# Formation energy, maximum atomic spin moment, density and band gap of selected crystals that contain oxygen

Calculated values of formation energy, maximum atomic spin moment, density and band gap are tabulated for 7 crystals that contain oxygen. The method is PBEsol and the program SIESTA 5.4.2.

\begin{tabular}{lrrrr}
\hline
crystal & formation energy (eV/atom) & max. spin moment of an atom (μB) & density (g/cm³) & band gap (eV) \\
\hline
MgNiO2 (R-3m) & -1.8446 & 1.5 & 5.203 & 0.939 \\
VOF (R-3m) & -2.5883 & 1.9 & 4.987 & 0.766 \\
Na2CrO2 (Immm) & -1.4821 & 3.1 & 3.216 & 0.000 \\
BaNi4O8 (R-3m) & -1.2726 & 0.8 & 4.821 & 0.000 \\
LaRu2BiO6 (R32) & -1.6769 & 0.6 & 8.838 & 0.000 \\
VOF (P2\_1/c) & -2.6117 & 1.9 & 4.758 & 0.000 \\
MnO2 (I4\_1/amd) & -1.6911 & 2.7 & 4.716 & 0.000 \\
\hline
\end{tabular}

The density ranges from 3.216 g/cm³ for Na2CrO2 to 8.838 g/cm³ for LaRu2BiO6. There is a general tendency for the maximum atomic spin moment to decrease as the density increases. The tendency does not hold for MgNiO2 and BaNi4O8. Although MgNiO2 has the higher density of the two (5.203 g/cm³, 4.821 g/cm³), its maximum atomic spin moment of 1.5 μB is larger than the 0.8 μB of BaNi4O8. A similar density need not mean a similar maximum atomic spin moment: BaNi4O8 and VOF (P2_1/c) have densities of 4.821 g/cm³ and 4.758 g/cm³ but maximum atomic spin moments of 0.8 μB and 1.9 μB.

Bear in mind that PBEsol usually gives band gaps below the measured values.